Results for crystals of three elements: elastic constant C33 and transverse speed of sound

Listed below are 8 crystals of three elements with their elastic constant C33 and transverse speed of sound. All values were calculated with PBEsol in Quantum ESPRESSO 7.5.

| crystal | C33 (GPa) | transverse speed of sound (km/s) |
|---|---|---|
| AlGaO3 (R3m) | 376.46 | 4.5 |
| ScInO3 (P6_3/mmc) | 254.19 | 3.4 |
| ScB2C2 (P4/mbm) | 253.36 | 5.9 |
| TiSiO4 (I-4) | 130.75 | 3.7 |
| ZnGeP2 (I-42d) | 130.67 | 3.5 |
| SrRu2P2 (I4/mmm) | 76.04 | 3.0 |
| In2SbP (P-4m2) | 75.73 | 2.1 |
| MgCd2Te3 (I-4m2) | 49.75 | 1.6 |

Where the transverse speed of sound is higher, the elastic constant C33 is mostly higher too. Against this tendency, TiSiO4 has a higher transverse speed of sound than ScInO3 (3.7 km/s against 3.4 km/s) and still a lower elastic constant C33 (130.75 GPa against 254.19 GPa).

The highest elastic constant C33 in the table is found for AlGaO3 (376.46 GPa), and the lowest for MgCd2Te3 (49.75 GPa). Averaged over the 3 crystals that contain oxygen, the elastic constant C33 comes to 253.80 GPa. The other crystals give a mean of 117.11 GPa.